## Computed density, minimum direct gap and volume per atom across crystals that contain magnesium

This section collects density, minimum direct gap and volume per atom for 19 crystals that contain magnesium. The values are results of r2SCAN+D4 calculations carried out with VASP. The mean atomic mass listed in the table is not a calculated result. It follows directly from the chemical formula.

| crystal | structure | density (g/cm³) | mean atomic mass (u) | minimum direct gap (eV) | volume per atom (Å³) |
|---|---|---|---|---|---|
| MgZn3S4 | P3m1 | 3.602 | 44 | 2.9 | 20.1 |
| MgCl2 | P-4m2 | 2.009 | 32 | 5.8 | 26.2 |
| MgZn3O4 | Pmc2_1 | 5.021 | 36 | 1.8 | 11.8 |
| MgCdO2 | P3m1 | 5.025 | 42 | 1.3 | 13.9 |
| MgCl2 | R-3m | 2.375 | 32 | 6.5 | 22.2 |
| MgI2 | R-3m | 4.415 | 93 | 4.3 | 34.9 |
| MgHgCl4 | P-4m2 | 3.785 | 61 | 2.8 | 26.8 |
| MgSiSb2 | Pna2_1 | 4.090 | 74 | 1.3 | 30.0 |
| MgSiN2 | I-42d | 3.191 | 20 | 4.3 | 10.5 |
| Mg6SbPN2 | P4/mmm | 3.576 | 33 | 1.7 | 15.2 |
| MgTe | R-3m | 3.775 | 76 | 2.8 | 33.4 |
| Mg2GaAgSe4 | Pmn2_1 | 4.447 | 68 | 2.1 | 25.3 |
| MgCd2Se3 | P3m1 | 4.853 | 81 | 1.5 | 27.7 |
| NaMgAs | P4/nmm | 2.989 | 41 | 1.7 | 22.6 |
| MgCd2Te2Se | Cm | 5.040 | 97 | 1.6 | 32.0 |
| MgO | rock salt | 3.653 | 20 | 5.8 | 9.2 |
| MgZnO2 | C2/m | 5.355 | 30 | 3.1 | 9.4 |
| NaMgSb | P4/nmm | 3.459 | 56 | 1.6 | 27.0 |
| MgCl2 | Pmma | 2.317 | 32 | 5.2 | 22.7 |

Among these crystals, MgI2 has the largest volume per atom (34.9 Å³), while MgO has the smallest (9.2 Å³). When the crystals are compared pairwise, the one with the larger volume per atom mostly has the higher mean atomic mass too. An exception is found in MgCl2 (P-4m2) and MgZn3S4. The volume per atom is 26.2 Å³ for MgCl2 (P-4m2) and 20.1 Å³ for MgZn3S4, so MgCl2 (P-4m2) has the larger volume per atom, while its mean atomic mass, 32 u, is lower than that of MgZn3S4, 44 u. Averaged over the 4 crystals that contain oxygen, the volume per atom is 11.1 Å³. For the remaining crystals the average is 25.1 Å³.